### Films with (010) faces: band gap and electron affinity

This table holds calculated band gap and electron affinity of 9 films with (010) faces. Method: LDA, program: CP2K. Atomic positions and cells were first relaxed with r2SCAN.

| crystal | crystal structure | film | band gap (eV) | electron affinity (eV) |
|---|---|---|---|---|
| MgCd2C3N6(010) | C2/m | 5.2 Å | 2.1 | 3.243 |
| Al4As3P(010) | Cm | 4.0 Å | 2.0 | 3.795 |
| CdBiS2Br(010) | C2/m | 8.0 Å | 1.7 | 4.595 |
| In3SbAsP(010) | Cm | 4.4 Å | 1.4 | 3.813 |
| BiSeI(010) | Pnma | 6.3 Å | 1.3 | 4.442 |
| Al2In2BP5(010) | Cm | 7.7 Å | 1.2 | 4.401 |
| V2O5(010) | Pmmn | 11.7 Å | 1.1 | 5.824 |
| Al2GaInSb4(010) | Cm | 8.8 Å | 0.8 | 4.133 |
| NaCdSb(010) | Pnma | 4.7 Å | 0.6 | 3.433 |

No clear trend links the band gap to the electron affinity in these crystals. Band gap ranges from 0.6 eV for NaCdSb(010) to 2.1 eV for MgCd2C3N6(010).